We calculated the in-plane Young's modulus and mean nearest-neighbour distance of 9 sheets that contain tin with PET-MAD-S 1.6+D3(BJ), using UPET, and collected the results in the table below.

```
crystal     in-plane Young's modulus (N/m)  mean nearest-neighbour distance (Å)
ZrSn2S6                                 63                               2.5738
ZrHfSnS6                                68                               2.5562
Sn4SeS7                                 68                               2.5792
PtSnTe4                                 45                               2.7391
SiSn3Se4S4                              67                               2.4978
SnBrN                                  131                               2.3149
Sn2Se3S                                 61                               2.6484
PtSnS4                                  77                               2.4282
SnSe2                                   59                               2.7118
```

The mean nearest-neighbour distance and the in-plane Young's modulus mostly move in opposite directions here. A crystal with a larger mean nearest-neighbour distance usually has a lower in-plane Young's modulus. For Sn4SeS7 against SiSn3Se4S4 it works the other way: the larger mean nearest-neighbour distance belongs to Sn4SeS7 (2.5792 Å against 2.4978 Å), but the in-plane Young's modulus of Sn4SeS7 is higher (68 N/m against 67 N/m).